Crystals that contain copper: maximum atomic spin moment, degree of spin polarisation near the Fermi level and density of states near the Fermi level

Calculations with WC in FLEUR MaX-R8.1 gave maximum atomic spin moment, degree of spin polarisation near the Fermi level and density of states near the Fermi level for 11 crystals that contain copper, as tabulated below. The calculations used structures previously relaxed with PBE. The mean atomic mass is not a calculated result. It follows from the formula.

| crystal | structure | max. spin moment of an atom (μB) | mean atomic mass (u) | degree of spin polarisation (%) | DOS within 0.2 eV of the Fermi level (states/eV per atom) |
|---|---|---|---|---|---|
| MnCuSb | half-Heusler | 3.927 | 80.1 | 27.6 | 0.48 |
| AlCoCu | P3m1 | 1.107 | 49.8 | 49.9 | 0.88 |
| MnCoCuPb | F-43m | 3.558 | 96.2 | 38.8 | 0.88 |
| CoNiCu2 | Pmm2 | 1.701 | 61.2 | 54.5 | 0.91 |
| CoCu2Pt | P2/m | 1.705 | 95.3 | 56.4 | 0.99 |
| Co2NiCu3 | P4/mmm | 1.721 | 61.2 | 60.8 | 1.10 |
| CoNiCu | Fmm2 | 1.749 | 60.4 | 71.3 | 1.26 |
| NiCuIr | Fmm2 | 0.520 | 104.8 | 21.8 | 1.33 |
| Ni7Cu | Fm-3m | 0.623 | 59.3 | 74.1 | 1.43 |
| Ni2Cu | I4/mmm | 0.481 | 60.3 | 69.4 | 1.45 |
| CuRh2 | I4/mcm | 0.720 | 89.8 | 3.9 | 1.53 |

The table shows a tendency for maximum atomic spin moment to be smaller where density of states near the Fermi level is higher. Compare CoNiCu and AlCoCu: CoNiCu has the higher density of states near the Fermi level (1.26 states/eV per atom, 0.88 states/eV per atom), yet its maximum atomic spin moment of 1.749 μB is larger than that of AlCoCu, 1.107 μB.